The density and mean nearest-neighbour distance of 12 crystals that contain tungsten are listed below. They were computed with SevenNet, using SevenNet-0. The mean atomic mass depends only on the formula, not on the calculations.

| crystal | structure | density (g/cm³) | mean nearest-neighbour distance (Å) | mean atomic mass (u) |
|---|---|---|---|---|
| WO3 | P-42_1m | 6.7 | 1.872 | 57.96 |
| HfWSiGeO8 | Imm2 | 7.7 | 1.873 | 49.25 |
| LiGaW2O8 | P2/c | 7.0 | 1.896 | 47.69 |
| Ca2WN2 | C2/m | 5.8 | 2.125 | 58.40 |
| W4N3 | I4/mmm | 16.3 | 2.130 | 111.05 |
| WMo2N3 | P-6m2 | 11.3 | 2.183 | 69.63 |
| ZrHf3WMoN6 | R3 | 12.2 | 2.224 | 82.54 |
| AlGaW2S8 | Cm | 5.0 | 2.326 | 60.07 |
| WS3 | P6/mmm | 4.3 | 2.340 | 70.00 |
| W2B | I4/mcm | 16.8 | 2.395 | 126.16 |
| Co5W | Amm2 | 11.5 | 2.474 | 79.75 |
| TiWSi2Ge2 | F222 | 8.1 | 2.591 | 72.19 |

In most cases, a higher mean atomic mass goes with a larger mean nearest-neighbour distance. W4N3 does not fit the pattern when set beside WS3. Its mean atomic mass is higher (111.05 u against 70.00 u). Its mean nearest-neighbour distance is smaller (2.130 Å against 2.340 Å).